Below are 7 crystals of space group Cm. For each, the table gives density, mean nearest-neighbour distance and minimum direct gap, calculated with PBEsol in VASP.

| crystal | density (g/cm³) | mean nearest-neighbour distance (Å) | minimum direct gap (eV) |
|---|---|---|---|
| Ga2B3N5 | 5.149 | 1.64 | 3.613 |
| Al2GaB2N5 | 4.141 | 1.69 | 2.950 |
| Sc2Al3Ga2N7 | 5.075 | 2.03 | 2.428 |
| YGaInN3 | 5.965 | 2.05 | 1.797 |
| ZrHfN2O | 8.824 | 2.11 | 2.013 |
| Ga5As2P3 | 4.661 | 2.37 | 1.195 |
| Al2InAs2P | 4.100 | 2.43 | 1.258 |

Of all the crystals here, Ga2B3N5 has the largest minimum direct gap. Its value is 3.613 eV. The smallest minimum direct gap is that of Ga5As2P3, 1.195 eV. In most cases, the mean nearest-neighbour distance is smaller when the minimum direct gap is larger. This is a tendency, not a law. ZrHfN2O goes against this. Its minimum direct gap is larger than that of YGaInN3, 2.013 eV against 1.797 eV. Yet its mean nearest-neighbour distance is larger: 2.11 Å against 2.05 Å.